The table lists formation energy and lattice parameter a for 13 crystals of space group P-4m2, calculated with PBE+D3(BJ) in GPAW 26.7.0.

```
crystal      formation energy (eV/atom)   a (Å)
AlGaIn2Sb4                        -0.06  4.4760
CdHgCl4                           -0.92  4.4126
CdHgI4                            -0.73  4.3992
Al3InSb2As2                       -0.17  4.2536
CuHgI4                            -0.45  4.1906
Al2SbAs                           -0.22  4.1784
CdHgBr4                           -0.84  4.1708
Ga2SbP                            -0.19  4.1040
Al2SbP                            -0.27  4.0924
LiAlCl4                           -1.45  4.0778
Zn2SeS                            -0.76  3.8975
VGaSe2S2                          -0.48  3.5273
Cu2NF                             -0.06  2.8946
```

Sorting by the lattice parameter a gives no clear trend in the formation energy. The series CdHgCl4 -0.92 eV/atom, CdHgBr4 -0.84 eV/atom, CdHgI4 -0.73 eV/atom shows a formation energy that rises at every step down the group.